Here we collect 7 films that contain carbon and list their work function and density of states near the Fermi level. All values were calculated with BLYP, using SIESTA. The structures used here had already been relaxed with another method, PBEsol.

| crystal | crystal structure | film | work function (eV) | DOS within 0.2 eV of the Fermi level (states/eV per atom) |
|---|---|---|---|---|
| TaNbC2(11-20) | P-6m2 | 5.5 Å | 3.40 | 0.275 |
| HfTi2CN2(010) | Imm2 | 8.7 Å | 2.51 | 0.291 |
| SnGeSiC(11-20) | R3m | 5.6 Å | 4.38 | 0.435 |
| Nb6C5(110) | C2/m | 13.5 Å | 2.61 | 0.435 |
| TiTaCN(11-20) | R3m | 6.1 Å | 3.20 | 0.445 |
| ZrTaC2(010) | C2/m | 4.8 Å | 3.02 | 0.457 |
| Ti4C3N(11-20) | R-3m | 4.5 Å | 3.33 | 0.505 |

The density of states near the Fermi level runs from 0.275 states/eV per atom for TaNbC2(11-20) up to 0.505 states/eV per atom for Ti4C3N(11-20). Sorting the table by work function does not put the density of states near the Fermi level in any recognisable order.